Calculations with PBEsol+D3(BJ) in GPAW provide the band gaps of 8 crystals of space group C2/m that contain oxygen, which are set out in the table below. The crystal structures used in these calculations had previously been relaxed with r2SCAN. The mean atomic mass listed in the table is not a result of the calculations but follows directly from the chemical formula.

| crystal | band gap (eV) | mean atomic mass (u) |
|---|---|---|
| ZnPb2O3 | 1.814 | 88 |
| ZnSn2O3 | 1.285 | 58 |
| In2O3 | 0.741 | 56 |
| Ga2In2GeO8 | 1.546 | 44 |
| ZnGe2O3 | 1.880 | 43 |
| AlInO3 | 2.341 | 38 |
| Ga2O3 | 2.279 | 37 |
| Al2O3 | 4.655 | 20 |

As a rough tendency, rather than a strict rule, the mean atomic mass is lower for those crystals whose band gap is larger. The comparison between ZnPb2O3 and In2O3 does not fit this picture. The band gap of ZnPb2O3 is 1.814 eV, larger than the 0.741 eV of In2O3, but the mean atomic mass of ZnPb2O3 is higher, at 88 u compared with 56 u. Each step down the group in the series Al2O3 4.655 eV, Ga2O3 2.279 eV, In2O3 0.741 eV brings a decrease in the band gap. Of all the crystals listed, Al2O3 shows the largest band gap (4.655 eV), while the smallest band gap belongs to In2O3 (0.741 eV). Band gaps calculated with PBEsol+D3(BJ) are usually smaller than the measured ones.